### Computed densities of states near the Fermi level for crystals that contain iridium

The densities of states near the Fermi level of the 7 crystals that contain iridium in the following table are calculated values, obtained with revPBE as implemented in GPAW. The crystal structures used here had been relaxed beforehand with PBE. The mean atomic mass is fixed by the formula of each crystal and is therefore not a calculated quantity.

```
crystal      structure  mean atomic mass (u)  DOS within 0.2 eV of the Fermi level (states/eV per atom)
PtIrSi2         P2_1/m                 110.9                                                        0.1
Pt3IrSi2Ge2         Pm                 122.4                                                        0.3
HfIrSi2         Pmn2_1                 106.7                                                        0.4
Al4CuIr         P4/mmm                  60.6                                                        0.4
IrSi              Pnma                 110.2                                                        0.4
Co2AgIr           P3m1                 104.5                                                        0.9
Co2NiIr           Pmmm                  92.2                                                        1.5
```

The density of states near the Fermi level and the mean atomic mass tend to move in opposite directions: where the density of states near the Fermi level is higher, the mean atomic mass is mostly lower. This is not without exceptions. Co2AgIr, whose density of states near the Fermi level of 0.9 states/eV per atom is higher than that of Al4CuIr (0.4 states/eV per atom), has a mean atomic mass of 104.5 u, which is higher than the 60.6 u of Al4CuIr. Of all the crystals in the table, Co2NiIr shows the highest density of states near the Fermi level (1.5 states/eV per atom) and PtIrSi2 the lowest (0.1 states/eV per atom).